# Substitution energy, maximum atomic spin moment and gap between filled and empty levels, tin-doped crystals

Calculated substitution energy, maximum atomic spin moment and gap between filled and empty levels for 6 tin-doped crystals. Method PBE, program Quantum ESPRESSO 7.5.

```
crystal    crystal structure                                                             defect  substitution energy (eV)  max. spin moment of an atom (μB)  gap between filled and empty levels (eV)
TaCrO4                  Cmmm  Sn-doped, −3% biaxial strain in the (001) plane, cell of 24 atoms                      4.39                               2.2                                     0.000
Li3PO4                Pmn2_1                                         Sn-doped, cell of 32 atoms                      7.29                               0.1                                     0.000
ScBiO3                   R3c                                         Sn-doped, cell of 30 atoms                      6.47                               0.1                                     0.094
Sc2AlGaO6                 R3                                         Sn-doped, cell of 40 atoms                      2.50                               0.2                                     0.189
LaSc2AlO6                 R3                                         Sn-doped, cell of 40 atoms                      4.30                               0.2                                     0.343
AlBi3O6                   R3                                         Sn-doped, cell of 30 atoms                      0.33                               0.1                                     0.383
```

Crystals with a higher substitution energy mostly have a smaller gap between filled and empty levels. Sn-doped ScBiO3 vs Sn-doped TaCrO4: the substitution energy of Sn-doped ScBiO3 is higher (6.47 eV vs 4.39 eV), its gap between filled and empty levels larger (0.094 eV vs 0.000 eV). Contrary to the trend. Averaged over the 3 crystals that contain aluminium, the gap between filled and empty levels is 0.305 eV. Over the rest it is 0.031 eV. Reference for the defect energies is the pure elements, with which atoms are exchanged. All defects are neutral.